**Crystals that contain tin: Young's modulus, transverse speed of sound and mean nearest-neighbour distance**

The Young's modulus, transverse speed of sound and mean nearest-neighbour distance in this table were calculated for 12 crystals that contain tin with PET-OMAD-S. The calculations were run in UPET.

```
crystal	Young's modulus (GPa)	transverse speed of sound (km/s)	mean nearest-neighbour distance (Å)
InAg3Au3Sn (P-6m2)	57.08	1.24	2.91
LuZnSn (half-Heusler)	43.20	1.33	2.80
Nb5Sn3 (I4/mcm)	206.13	3.00	2.79
TiAl2WSn2 (Cc)	116.84	2.48	2.70
Ta6SnSb (Pm-3)	203.69	2.26	2.70
Nb6SnSb (Pm-3)	178.83	2.73	2.69
ZnCuAgSnTe4 (Ama2)	38.94	1.54	2.60
Pd8Ge4SnPb3 (Cm)	91.12	1.75	2.58
LiGaSnS4 (I-4)	36.35	2.07	2.32
Si10SnC (C222)	136.96	4.24	2.20
Si2SnC (Cm)	113.11	3.13	2.07
SiGe4SnC6 (Cm)	309.00	4.73	1.96
```

As a rule, though with some exceptions, the crystals with the larger mean nearest-neighbour distances have the lower transverse speeds of sound. Not every pair follows the pattern. For Nb5Sn3 and Pd8Ge4SnPb3, the mean nearest-neighbour distances are 2.79 Å and 2.58 Å, so Nb5Sn3 has the larger mean nearest-neighbour distance, yet the transverse speeds of sound are 3.00 km/s and 1.75 km/s, and the transverse speed of sound of Nb5Sn3 is the higher one. The tendency is broken again by Nb6SnSb and LiGaSnS4. With 2.69 Å, the mean nearest-neighbour distance of Nb6SnSb is larger than the 2.32 Å of LiGaSnS4, whereas its transverse speed of sound is higher, at 2.73 km/s compared with 2.07 km/s. Although their mean nearest-neighbour distances are close (2.80 Å for LuZnSn, 2.79 Å for Nb5Sn3), the transverse speeds of sound of LuZnSn and Nb5Sn3 differ clearly: 1.33 km/s against 3.00 km/s.

These results do not establish that every crystal listed can be made. Some of them are known only from calculations.